**Computed band gaps for crystals of space group I-4m2**

Calculated values of the band gaps are reported for 8 crystals of space group I-4m2. CP2K 2026.2 was used throughout, with PBE+D4 as the method. The structures used here were obtained from a preceding relaxation with PBE. Unlike the other columns, the mean atomic mass is determined by the composition alone and was not calculated.

\begin{tabular}{lrr}
\hline
crystal & band gap (eV) & mean atomic mass (u) \\
\hline
Zn4CdTe5 & 0.9 & 101 \\
Al3As2P & 1.6 & 44 \\
Zn5Se3S2 & 1.4 & 63 \\
Cd5Te2S3 & 0.4 & 91 \\
Zn4CdS5 & 1.7 & 53 \\
BaGaCuP2 & 0.0 & 67 \\
Zn4CdSe5 & 0.9 & 77 \\
Ga5As2P3 & 0.9 & 59 \\
\hline
\end{tabular}

Among the crystals considered, Zn4CdS5 has the largest band gap, at 1.7 eV, while the smallest band gap, 0.0 eV, is obtained for BaGaCuP2. On the whole, crystals with a higher mean atomic mass are found to have a smaller band gap. This tendency does not hold for Zn4CdTe5 and BaGaCuP2. Although Zn4CdTe5 has the higher mean atomic mass of the two (101 u against 67 u), its band gap, 0.9 eV, is larger than that of BaGaCuP2, 0.0 eV. The 4 crystals that contain zinc have a mean band gap of 1.2 eV, compared with 0.7 eV for the others.